I ran PBE calculations in VASP 6.6.1 for 13 crystals that contain silicon, and the table collects the resulting formation energy, density and mean nearest-neighbour distance. The mean atomic mass is not a result of the calculations. I read it off the formula. Because PBE usually gives slightly larger volumes than measured, the densities here are likely slightly too low.

| crystal | structure | formation energy (eV/atom) | density (g/cm³) | mean nearest-neighbour distance (Å) | mean atomic mass (u) |
|---|---|---|---|---|---|
| Si3Ge5 | P3m1 | 0.03 | 4.15 | 2.4268 | 55.9 |
| CuPdSi4 | R-3m | −0.01 | 4.96 | 2.4512 | 47.1 |
| K4Si9Sn3P12 | Pm | −0.23 | 2.69 | 2.4608 | 40.6 |
| Co2NiMoSi8 | R3m | −0.32 | 5.01 | 2.3125 | 41.4 |
| Co3MoSi3Ge | R3 | −0.34 | 7.16 | 2.3433 | 53.7 |
| ZrSiSnS6 | P3m1 | −0.38 | 3.92 | 2.4926 | 47.8 |
| CoWSi | Pnma | −0.39 | 11.87 | 2.3570 | 90.3 |
| Co3Ni4PtSi4 | Pm | −0.51 | 8.72 | 2.3190 | 59.9 |
| La5Si3 | I4/mcm | −0.61 | 5.79 | 3.0139 | 97.4 |
| HfFe2Si2 | Pbcm | −0.67 | 8.78 | 2.3885 | 69.3 |
| Zr4Ti3VSi8 | Pm | −0.77 | 5.02 | 2.5366 | 49.0 |
| ZrSi2N4 | P2_1/m | −1.10 | 3.82 | 1.7900 | 29.1 |
| MgHfSi2O7 | C2 | −3.02 | 4.78 | 1.7168 | 33.7 |

- Crystals with a higher mean atomic mass mostly turn out to have a higher density as well.
- Si3Ge5 and Co2NiMoSi8 break the pattern. With 55.9 u, Si3Ge5 has the higher mean atomic mass (against 41.4 u for Co2NiMoSi8), while its density of 4.15 g/cm³ is lower than the 5.01 g/cm³ of Co2NiMoSi8.
- Why is Si3Ge5 less dense than Co2NiMoSi8 when its atoms weigh more? They are spread out more, at 22.36 Å³ per atom compared with 13.72 Å³. Density is simply the mean atomic mass divided by the volume per atom, and here the volume wins.
- The densities range from 2.69 g/cm³ for K4Si9Sn3P12 up to 11.87 g/cm³ for CoWSi.
- The 4 crystals that contain cobalt average 8.19 g/cm³ in density. The remaining ones average 4.88 g/cm³.